Below are the defect formation energy, outward shift of the neighbours and maximum shift of a host atom of 8 point defects in crystals that contain cobalt, each obtained from an r2SCAN calculation in VASP.

```
crystal     crystal structure                                      defect  defect formation energy (eV)  mean outward shift of neighbours (Å)  max. shift of a host atom (Å)
TaCo2Ru                P4/mmm         Ru-on-Ta antisite, cell of 32 atoms                         1.864                                 −0.06                          0.061
CoNi3                    Cmmm         Ni-on-Co antisite, cell of 32 atoms                        −0.009                                  0.00                          0.014
LaCo2B2                I4/mmm                Co vacancy, cell of 24 atoms                         3.148                                 −0.18                          0.243
CoNi3Si8               I4/mmm  Ni vacancy (site 1 of 2), cell of 23 atoms                         2.911                                 −0.10                          0.105
CoMo15                  Pm-3m  Mo vacancy (site 1 of 4), cell of 31 atoms                         3.071                                 −0.02                          0.029
CoSb3                    Im-3         Co-on-Sb antisite, cell of 32 atoms                         2.727                                 −0.04                          0.275
Al2CoRu                P4/mmm                Ru vacancy, cell of 31 atoms                         1.861                                  0.01                          0.041
Cs2ScCoBr6              P-3m1                Br vacancy, cell of 29 atoms                         3.683                                 −0.06                          0.310
```

Where the defect formation energy is higher, the maximum shift of a host atom is usually larger too. The Mo vacancy in CoMo15 runs against this: its defect formation energy is higher than that of the Ru-on-Ta antisite in TaCo2Ru (3.071 eV against 1.864 eV), yet its maximum shift of a host atom is smaller (0.029 Å against 0.061 Å). For the Br vacancy in Cs2ScCoBr6 the defect formation energy is 3.683 eV, the highest defect formation energy listed. For the Ni-on-Co antisite in CoNi3 it is −0.009 eV, the lowest defect formation energy listed. All defects are taken as neutral, with energies for atoms exchanged with the pure elements.